Computed band gaps for a set of crystals of space group I4mm that contain oxygen

We report the band gaps of 9 crystals of space group I4mm that contain oxygen, calculated at the PBE level with GPAW 26.7.0. Prior to these calculations, all structures were relaxed using PBEsol. The column for mean atomic mass is taken from the formula and is not a result of the calculations.

| crystal | mean atomic mass (u) | band gap (eV) |
|---|---|---|
| LaLuMgO4 | 57 | 2.96 |
| Li2TaNbO6 | 38 | 1.98 |
| BaBiBrO2 | 92 | 1.81 |
| HfTiSn2O6 | 56 | 1.49 |
| TaNbO5 | 51 | 1.34 |
| W3MoO12 | 52 | 0.39 |
| KLuIrO4 | 67 | 0.00 |
| KScIrO4 | 49 | 0.00 |
| BaSrOsO4 | 68 | 0.00 |

Comparison of the mean atomic mass with the band gap reveals no consistent trend across these crystals. It is well established that PBE tends to underestimate band gaps relative to experiment.